Sheets that contain selenium compared by density of states near the Fermi level and work function

The table covers 10 sheets that contain selenium. For each one it lists the density of states near the Fermi level and work function, as calculated in GPAW 26.7.0 with PBE. Keep in mind that the structures were not relaxed with the same method: the relaxation was done with PBE+D3(BJ).

```
crystal,form,DOS within 0.2 eV of the Fermi level (states/eV per atom),work function (eV)
TaSnSe4,single layer,0.419,5.310
TaWSe4,2 layers,0.559,5.344
TaSn2SeS5,2 layers,0.197,5.713
ZrTiSn2Se8,single layer,0.223,5.586
HfNbSe4,3 layers,0.428,5.041
TiSe2,4 layers,0.299,5.355
TiSnSe3S,2 layers,0.217,5.696
HfVSe4,single layer,0.430,5.349
NbSn2Se6,2 layers,0.219,5.383
TaSnSeS3,single layer,0.387,5.376
```

- The largest work function in the table belongs to TaSn2SeS5, at 5.713 eV, and the smallest to HfNbSe4, at 5.041 eV.
- In most cases, going to a crystal with a higher density of states near the Fermi level brings a smaller work function.
- TaWSe4 and HfNbSe4 run against this: TaWSe4 has the higher density of states near the Fermi level (0.559 states/eV per atom against 0.428 states/eV per atom), yet its work function is larger (5.344 eV against 5.041 eV).
- If we split the table, the 3 crystals that contain sulfur average 5.595 eV in work function, and the rest average 5.338 eV.